We calculated the volume per atom and net spin moment per atom of 6 crystals that contain lanthanum with PBE in VASP 6.6.1. The table collects the results. The mean atomic mass is not computed but derived from the chemical formula. As PBE usually overestimates volumes slightly, the calculated densities tend to be slightly too low. These results say nothing about whether each crystal can be made, and some of them have only been proposed on paper.

| crystal | structure | mean atomic mass (u) | volume per atom (Å³) | net moment per atom (μB) |
|---|---|---|---|---|
| La6Al16CoNi6 | Fm-3m | 57.80 | 17.8 | 0.0 |
| La2FeMoPb2 | P-4m2 | 140.67 | 26.6 | 0.3 |
| LaYMn4Si4 | P4/mmm | 55.99 | 16.4 | 0.7 |
| LaGdCuO4 | I4mm | 60.53 | 13.8 | 1.0 |
| LaCo5 | P6/mmm | 72.26 | 14.5 | 1.1 |
| LaGa3Fe10C | Fmm2 | 61.24 | 13.4 | 1.2 |

Where the net spin moment per atom is larger, the volume per atom is mostly smaller. La2FeMoPb2 runs against this tendency: its net spin moment per atom is larger than that of La6Al16CoNi6 (0.3 μB vs. 0.0 μB), but its volume per atom is larger (26.6 Å³ vs. 17.8 Å³). LaGa3Fe10C has the largest net spin moment per atom in the table (1.2 μB), and La6Al16CoNi6 has the smallest net spin moment per atom (0.0 μB).